The table reports net spin moment per atom and degree of spin polarisation near the Fermi level for 11 crystals that contain oxygen. These values were not measured but calculated, with r2SCAN in VASP. The crystal structures had previously been relaxed with PBEsol. The synthesizability of these crystals is not addressed by calculations of this kind, and some are known only on paper.

| crystal | structure | net moment per atom (μB) | degree of spin polarisation (%) |
|---|---|---|---|
| LuScMn2O6 | P-3m1 | 0.800 | 100 |
| LaEuNi2O6 | P4/mmm | 0.797 | 93 |
| VMnS2O2 | Pm | 0.684 | 71 |
| SrFeNO2 | P4/mmm | 0.530 | 40 |
| La2ScFeO6 | P4/mmm | 0.430 | 17 |
| VAlO3 | R-3 | 0.400 | 100 |
| RuBiO3 | R3m | 0.201 | 93 |
| KYIrO4 | I4mm | 0.132 | 80 |
| Mg2CdCuO4 | Pm | 0.125 | 100 |
| La2GaRuO6 | P4/mmm | 0.100 | 91 |
| Sr2CuWO6 | Fm-3m | 0.100 | 100 |

No clear relation between net spin moment per atom and degree of spin polarisation near the Fermi level is apparent in this table.